## Mean nearest-neighbour distance, Fermi velocity and density of states near the Fermi level in crystals that contain zirconium

The table below lists 9 crystals that contain zirconium. For each crystal it gives the mean nearest-neighbour distance, Fermi velocity and density of states near the Fermi level. All values were calculated with PBE in VASP.

| crystal | structure | mean nearest-neighbour distance (Å) | mean Fermi velocity (×10⁵ m/s) | DOS within 0.2 eV of the Fermi level (states/eV per atom) |
|---|---|---|---|---|
| ZrTi | CsCl type | 2.959 | 3.03 | 2.2 |
| Zr2HfZn | Heusler | 2.982 | 2.92 | 1.2 |
| NaZrS2 | R3m | 2.676 | 4.81 | 0.4 |
| ZrAg | P4/nmm | 2.927 | 4.82 | 0.6 |
| ZrWN | P3m1 | 2.177 | 6.07 | 0.3 |
| ZrCuHg2 | F-43m | 2.923 | 5.50 | 0.4 |
| ZrNbRu2 | P4/mmm | 2.772 | 3.23 | 0.9 |
| ZrTaSiC | P4/mmm | 2.469 | 5.56 | 0.4 |
| ZrGa3 | I4/mmm | 2.770 | 7.20 | 0.3 |

Now compare the mean nearest-neighbour distance with the density of states near the Fermi level. Crystals with a larger mean nearest-neighbour distance mostly have a higher density of states near the Fermi level as well. This is a tendency, not a strict rule. Take ZrGa3 and ZrTaSiC as a counterexample. Their mean nearest-neighbour distance values are 2.770 Å and 2.469 Å. Their density of states near the Fermi level values are 0.3 states/eV per atom and 0.4 states/eV per atom. So ZrGa3 has the larger mean nearest-neighbour distance, but its density of states near the Fermi level is lower. Look at ZrTi and Zr2HfZn. They nearly share the same mean nearest-neighbour distance: 2.959 Å against 2.982 Å. But the density of states near the Fermi level of ZrTi is 2.2 states/eV per atom, while that of Zr2HfZn is 1.2 states/eV per atom.